**Density, elastic constant C11 and volume per atom of selected crystals that contain oxygen**

The density, elastic constant C11 and volume per atom of 15 crystals that contain oxygen were calculated with SCAN, using VASP 6.6.1, and are collected in the table.

| crystal | density (g/cm³) | C11 (GPa) | volume per atom (Å³) |
|---|---|---|---|
| ZrSnO3 (cubic perovskite) | 6.03 | 331 | 14.2 |
| HfO2 (P4_2/mnm) | 9.51 | 304 | 12.3 |
| SrZrAl2O6 (P4/mmm) | 5.48 | 401 | 10.0 |
| ZnO (zinc blende) | 5.73 | 206 | 11.8 |
| Ba2ZrPbO6 (P4/mmm) | 7.29 | 283 | 15.2 |
| CaZrAl2O6 (P4/mmm) | 4.83 | 421 | 9.7 |
| TiO2 (P4_2/mnm) | 4.25 | 285 | 10.4 |
| Ba2ZrSnO6 (P4/mmm) | 6.66 | 317 | 14.5 |
| SrZrO3 (cubic perovskite) | 5.29 | 348 | 14.2 |
| MgZrAl2O6 (P4/mmm) | 4.67 | 441 | 9.4 |
| YAlO3 (R32) | 4.81 | 344 | 11.3 |
| PbZrO3 (cubic perovskite) | 8.02 | 336 | 14.3 |
| MgTiO3 (cubic perovskite) | 3.61 | 386 | 11.1 |
| Ba2TiPbO6 (Fm-3m) | 7.28 | 289 | 14.3 |
| ZrAl2PbO6 (P4/mmm) | 7.39 | 395 | 10.1 |

- Of all the entries, MgZrAl2O6 has the highest elastic constant C11, at 441 GPa. The lowest is that of ZnO, at 206 GPa.
- The elastic constant C11 tends to fall as the volume per atom rises.
- Compare SrZrO3 with TiO2: the volume per atom is 14.2 Å³ and 10.4 Å³ respectively, so SrZrO3 has the larger volume per atom, yet its elastic constant C11 is higher (348 GPa against 285 GPa).